Table of formation energy and lattice parameter a for crystals of space group P4mm that contain scandium

We consider 7 crystals of space group P4mm that contain scandium. Their formation energy and lattice parameter a were computed in the unnamed code at the PBEsol level and are listed below.

```json
[
  {"crystal": "LiSc", "formation energy (eV/atom)": 0.123, "a (Å)": 3.2769},
  {"crystal": "ScMnBC", "formation energy (eV/atom)": -0.210, "a (Å)": 3.3332},
  {"crystal": "ScTaMnCo", "formation energy (eV/atom)": -0.229, "a (Å)": 3.0503},
  {"crystal": "ScFeBC", "formation energy (eV/atom)": -0.250, "a (Å)": 3.3491},
  {"crystal": "ScCoBC", "formation energy (eV/atom)": -0.316, "a (Å)": 3.3840},
  {"crystal": "Sc2V2SiGe", "formation energy (eV/atom)": -0.671, "a (Å)": 3.7099},
  {"crystal": "KLaScTaO6", "formation energy (eV/atom)": -3.159, "a (Å)": 3.9996}
]
```

The lattice parameter a reaches its maximum for KLaScTaO6 and its minimum for ScTaMnCo. The two values are 3.9996 Å and 3.0503 Å. The lattice parameter a and the formation energy tend to move in opposite directions. Where the lattice parameter a is larger, the formation energy is mostly lower. Not every pair follows this. LiSc has a lattice parameter a of 3.2769 Å, and ScTaMnCo one of 3.0503 Å. The formation energy of LiSc is higher, however, at 0.123 eV/atom compared with -0.229 eV/atom.